**Calculated effective hole mass and mean nearest-neighbour distance of crystals that contain arsenic**

The table below covers 11 crystals that contain arsenic. For each one it gives the effective hole mass and mean nearest-neighbour distance as I computed them with r2SCAN in the unnamed plane-wave code.

```
crystal	hole mass (mₑ)	mean nearest-neighbour distance (Å)
NbAsO4 (P-1)	1.985	1.8109
B7Sb2As2P3 (R3m)	0.332	2.0358
AlB3As2P2 (Fmm2)	0.246	2.0667
Al4Ga2As3P2N (Cm)	0.282	2.2338
V4Fe4BiAs3 (P-43m)	1.110	2.3873
Ge3As4 (P31c)	0.467	2.4529
MgAl4As4Se (R3m)	0.362	2.4626
AlGa2Sb2As (C222_1)	0.134	2.5399
In3AsP2 (Imm2)	0.119	2.5704
MgPbAsP (I2_12_12_1)	0.143	2.5876
In6SbAsP4 (C222)	0.104	2.5973
```

NbAsO4 has the largest effective hole mass in the table at 1.985 mₑ, and In6SbAsP4 has the smallest effective hole mass at 0.104 mₑ. Crystals with a larger effective hole mass mostly have a smaller mean nearest-neighbour distance, though not in every case. It doesn't hold for every pair. For V4Fe4BiAs3 I get an effective hole mass of 1.110 mₑ and a mean nearest-neighbour distance of 2.3873 Å, for B7Sb2As2P3 an effective hole mass of 0.332 mₑ and a mean nearest-neighbour distance of 2.0358 Å, so V4Fe4BiAs3 has the larger effective hole mass but its mean nearest-neighbour distance is larger. Averaged over the 6 crystals that contain phosphorus, the effective hole mass is 0.204 mₑ. For the rest it is 0.812 mₑ.

Keep in mind that these calculations say nothing about whether every crystal here can be made. Some are only hypothetical.